The table lists minimum direct gap and density for 15 crystals that contain tin, calculated with rVV10 in the unnamed plane-wave code. Mean atomic mass: from the formula, not from the calculations.

```
crystal	structure	minimum direct gap (eV)	mean atomic mass (u)	density (g/cm³)
SnH20Se2C8Cl4	P2_1/c	2.26	15.3	2.2
Ca2GeSnF8	P4mm	3.75	35.3	4.1
MgGe2SnO4	P4mm	1.86	44.0	4.5
BaSrZrSnO6	F-43m	3.90	53.1	6.0
ZnSnO2	P4/nmm	1.54	54.0	5.7
ZnSnO2	P4mm	1.83	54.0	5.2
GeSnO2	Pmn2_1	2.03	55.8	5.0
SnO	Pmn2_1	2.07	67.4	5.7
Sn2AsPCl2	Pm	1.24	69.0	3.8
GeSnSeS	Pm	0.88	75.6	4.9
GeSnSe2	Pmc2_1	0.91	87.3	5.4
SnPbO2	Pmm2	1.76	89.5	7.5
Ge4Sn4TeSe7	Pm	0.71	90.4	5.4
GeSnI2Br2	P2/m	1.58	100.8	4.7
SnPbTeSe	R3m	0.22	133.1	6.9
```

BaSrZrSnO6 has the largest minimum direct gap in the table (3.90 eV), SnPbTeSe the smallest (0.22 eV). Crystals with a higher mean atomic mass mostly have a smaller minimum direct gap.

The tendency does not hold for GeSnI2Br2 and GeSnSeS. Although the mean atomic mass of GeSnI2Br2 (100.8 u) is higher than that of GeSnSeS (75.6 u), its minimum direct gap (1.58 eV) is larger than that of GeSnSeS (0.88 eV). For BaSrZrSnO6 and ZnSnO2 (P4/nmm), mean atomic mass is almost the same (53.1 u, 54.0 u), while minimum direct gap is clearly not (3.90 eV, 1.54 eV).